We calculated refractive index, birefringence and band gap for 6 crystals that contain boron with PBE in Quantum ESPRESSO, and the results are collected in the table below. All structures used here come from an earlier relaxation with PBEsol. The mean atomic mass column is worked out from the formula and is not an output of the calculations.

| crystal | structure | long-wavelength refractive index | mean atomic mass (u) | birefringence, extraordinary less ordinary index | band gap (eV) |
|---|---|---|---|---|---|
| AlBO3 | R-3c | 1.784 | 17.16 | −0.08 | 5.918 |
| BN | wurtzite | 2.131 | 12.41 | 0.04 | 5.254 |
| GaBO3 | R-3c | 1.929 | 25.71 | −0.11 | 4.253 |
| Al3BN4 | P-43m | 2.199 | 18.47 | 0.00 | 3.369 |
| AlBN2 | P-4m2 | 2.193 | 16.45 | 0.01 | 3.075 |
| BP | zinc blende | 3.019 | 20.89 | 0.00 | 1.232 |

Of all the crystals listed, BN has the highest birefringence (0.04) and GaBO3 the lowest (-0.11). In most cases a higher mean atomic mass goes along with a lower birefringence. The trend breaks for BP and AlBO3. With 20.89 u against 17.16 u, the mean atomic mass of BP is higher, while its birefringence of 0.00 is higher than the -0.08 of AlBO3.